Defect formation energy and outward shift of the neighbours across point defects in crystals that contain copper

Using the unnamed code with r2SCAN, the defect formation energy and outward shift of the neighbours were calculated for 11 point defects in crystals that contain copper, and the results are collected below.

| crystal | crystal structure | defect | defect formation energy (eV) | mean outward shift of neighbours (Å) |
|---|---|---|---|---|
| Cu2O | Pn-3m | O vacancy, cell of 23 atoms | 2.5 | −0.33 |
| ZnCu2GeS4 | I-42m | Cu vacancy, cell of 31 atoms | 0.8 | −0.06 |
| Cu4Pd | I4/m | Pd vacancy, cell of 29 atoms | 1.5 | −0.06 |
| Ca3Zn2Cu2P4 | P-3m1 | Zn-on-Ca antisite (next to 6 Cu and 6 P), cell of 33 atoms | 3.5 | −0.05 |
| Cu3AsS4 | P-43m | Cu vacancy, cell of 31 atoms | 0.8 | −0.04 |
| Al4CoCu2Ir | Cmm2 | Ir vacancy, cell of 31 atoms | 3.5 | −0.02 |
| NiCu2 | I4/mmm | Ni-on-Cu antisite, cell of 27 atoms | 0.0 | −0.01 |
| SrCu2O3 | Cmmm | O vacancy (6-fold site), cell of 35 atoms | 3.4 | −0.01 |
| Cu2HgSnSe4 | I-42m | Se-on-Sn antisite, cell of 32 atoms | 2.4 | 0.04 |
| ZrTaCu | I4mm | Zr-on-Cu antisite, cell of 27 atoms | 1.6 | 0.07 |
| Cu5AuSn2 | Amm2 | Sn-on-Cu antisite (site 3 of 3), cell of 32 atoms | 1.4 | 0.10 |

The outward shift of the neighbours and the defect formation energy of these crystals do not appear to be related in any systematic way. Each defect is taken to be neutral, and the reference for exchanged atoms is the pure elements.